## Elemental crystals: density and volume per atom

Below are 11 elemental crystals. Their density and volume per atom come from calculations with BLYP in VASP 6.6.1.

\begin{tabular}{lrr}
\hline
crystal & density (g/cm³) & volume per atom (Å³) \\
\hline
K (Cmcm) & 0.8 & 77.1 \\
Na (Pm-3m) & 0.9 & 41.0 \\
Ca (hcp) & 1.6 & 42.9 \\
Cs (P6/mmm) & 1.8 & 125.8 \\
Y (fcc) & 4.4 & 33.5 \\
Ti (Pm-3n) & 4.4 & 17.9 \\
In (C2/m) & 6.1 & 31.1 \\
Zn (P6/mmm) & 6.1 & 17.7 \\
Te (bcc) & 6.6 & 32.1 \\
Mn (P6/mmm) & 8.2 & 11.2 \\
Co (P6/mmm) & 8.5 & 11.5 \\
\hline
\end{tabular}

There is a trend in the table. Crystals with a higher density tend to have a smaller volume per atom. Cs and Na go against this trend. The density of Cs is higher (1.8 g/cm³ against 0.9 g/cm³). But its volume per atom is larger (125.8 Å³ against 41.0 Å³). Cs is denser than Na even with its larger volume per atom. This comes from the heavier atoms of Cs. Their mean mass is 133 u, while for Na it is 23 u. The highest density belongs to Co, with 8.5 g/cm³. The lowest density belongs to K, with 0.8 g/cm³.